Calculated density and mean nearest-neighbour distance of crystals of three elements

Using VASP 6.6.1 at the SOGGA level, the density and mean nearest-neighbour distance were worked out for 15 crystals of three elements, as the table shows. No calculation was needed for the mean atomic mass, which followed from each formula.

```
crystal            mean atomic mass (u)  density (g/cm³)  mean nearest-neighbour distance (Å)
ScHfSb (P4/nmm)                   115.1              8.7                                2.914
CaCuBi (P6_3/mmc)                 104.2              7.3                                2.840
Al3InSe4 (Pm-3m)                   64.0              5.1                                2.748
Lu2SeS (P4/mmm)                   115.2              9.6                                2.711
Pd5Pt3Mo4 (C2)                    125.1             14.3                                2.696
MnAl2Re3 (Amm2)                   111.3             13.8                                2.560
MnCo2Sn (Heusler)                  72.9              9.5                                2.548
NbCo6Mo (P4/mmm)                   67.8              9.9                                2.499
Lu2BiN (P4/nmm)                   143.2             11.3                                2.422
TaNbC2 (P-6)                       74.5             10.5                                2.155
Y3AlO6 (R3)                        39.0              5.2                                2.027
LaTaO4 (P2/c)                      64.0              7.9                                2.004
TaZn2N3 (Cmc2_1)                   59.0              7.9                                1.955
ScTaO4 (P2/c)                      48.3              7.0                                1.953
YAlO3 (R-3c)                       32.8              5.4                                1.953
```

The mean atomic mass and the mean nearest-neighbour distance tended to go up together in this table. The tendency did not hold for Lu2BiN and Al3InSe4. Although Lu2BiN had the higher mean atomic mass, 143.2 u against 64.0 u, its mean nearest-neighbour distance was smaller (2.422 Å against 2.748 Å).